### Table of gap between filled and empty levels and maximum atomic spin moment for point defects in crystals that contain antimony

VASP calculations with r2SCAN supplied the gap between filled and empty levels and maximum atomic spin moment of the 6 point defects in crystals that contain antimony tabulated below. Structural relaxation preceded these calculations and was done with PBEsol.

| crystal | crystal structure | defect | gap between filled and empty levels (eV) | max. spin moment of an atom (μB) |
|---|---|---|---|---|
| Al2In2Sb3As | Pmm2 | Ti-doped, cell of 32 atoms | 0.442 | 0.9 |
| B2SbAs | R3m | Sb vacancy, cell of 27 atoms | 0.143 | 0.4 |
| SbSe2 | – | Bi-doped, sheet, cell of 72 atoms | 0.233 | 0.2 |
| V2AuSbO7 | C2 | 16.7% Ti | 0.081 | 0.2 |
| Sb2Te2Se | – | Sb vacancy (next to 6 Te), sheet, cell of 34 atoms | 0.000 | 0.1 |
| Li6SbAs | R-3m | Sb vacancy, cell of 31 atoms | 0.000 | 0.0 |

The gap between filled and empty levels and the maximum atomic spin moment mostly rise together in this table. Bi-doped SbSe2 runs against this tendency: its gap between filled and empty levels of 0.233 eV is larger than that of the Sb vacancy in B2SbAs (0.143 eV), yet its maximum atomic spin moment, 0.2 μB, is smaller than the 0.4 μB of the Sb vacancy in B2SbAs.